This table covers 11 point defects in crystals that contain silicon. Their maximum shift of a host atom and density of states near the Fermi level were calculated with PBE using the unnamed code.

| crystal | crystal structure | defect | max. shift of a host atom (Å) | DOS within 0.4 eV of the Fermi level (states/eV per atom) |
|---|---|---|---|---|
| Co3NiSi8 | I4/mmm | Co vacancy (site 1 of 2), cell of 23 atoms | 0.09 | 0.278 |
| NiPdSi2 | P2_1/m | Pd interstitial, cell of 33 atoms | 2.42 | 0.308 |
| TaNbMoSi6 | P2 | Nb-on-Si antisite (next to 1 Mo, 3 Nb, 9 Si and 1 Ta), cell of 36 atoms | 0.13 | 0.320 |
| VWSi2Ge2 | Amm2 | Ge-on-V antisite, cell of 36 atoms | 0.14 | 0.338 |
| TiSi2 | Fddd | N interstitial, +2.4% biaxial strain in the (001) plane, cell of 37 atoms | 0.32 | 0.358 |
| ZrTiSi4 | F222 | Ti-on-Zr antisite, cell of 36 atoms | 0.07 | 0.368 |
| NbReSi | P-62m | Si vacancy (6-fold site), cell of 26 atoms | 0.11 | 0.409 |
| Ti2Si3Ge | C2 | Si-on-Ti antisite (next to 3 Ge and 7 Si), cell of 36 atoms | 0.11 | 0.412 |
| Ti3MoSi8 | Imm2 | Mo-on-Ti antisite (site 2 of 2), cell of 36 atoms | 0.19 | 0.440 |
| TiSi | Pnma | Ti vacancy, cell of 31 atoms | 0.13 | 0.504 |
| Hf2V2SiGe | P4mm | V interstitial, cell of 25 atoms | 1.22 | 0.567 |

The Pd interstitial in NiPdSi2 shows the largest maximum shift of a host atom in the table (2.42 Å), while the Ti-on-Zr antisite in ZrTiSi4 shows the smallest (0.07 Å). In this set, the density of states near the Fermi level does not follow the maximum shift of a host atom in any recognizable way.